For 10 crystals with the rock-salt structure, density and lattice parameter a were calculated with MACE-MPA-0, using MACE. The results are tabulated below. Atomic masses were taken from the formulas. They are not calculation output.

| crystal | density (g/cm³) | a (Å) | mean atomic mass (u) |
|---|---|---|---|
| HgTe | 9.25 | 6.18 | 164 |
| HfSi | 9.03 | 5.34 | 103 |
| TmAs | 8.51 | 5.75 | 122 |
| TlBr | 6.08 | 6.77 | 142 |
| BAs | 5.61 | 4.67 | 43 |
| ScSe | 5.06 | 5.46 | 62 |
| BN | 3.88 | 3.49 | 12 |
| BP | 3.38 | 4.35 | 21 |
| KI | 2.99 | 7.17 | 83 |
| CaSi | 1.99 | 6.11 | 34 |

A higher mean atomic mass generally goes with a higher density, though not in every case. The tendency does not hold for TlBr and HfSi. Despite a higher mean atomic mass (142 u against 103 u), TlBr has a lower density, 6.08 g/cm³ against 9.03 g/cm³. Why TlBr is less dense than HfSi even with heavier atoms: each atom of TlBr has 38.807 Å³, each atom of HfSi only 18.999 Å³. As density is mean atomic mass over volume per atom, that accounts for it. Density is highest for HgTe, at 9.25 g/cm³, and lowest for CaSi, at 1.99 g/cm³. Down the group, density does not change in one direction: BN 3.88 g/cm³, BP 3.38 g/cm³, BAs 5.61 g/cm³.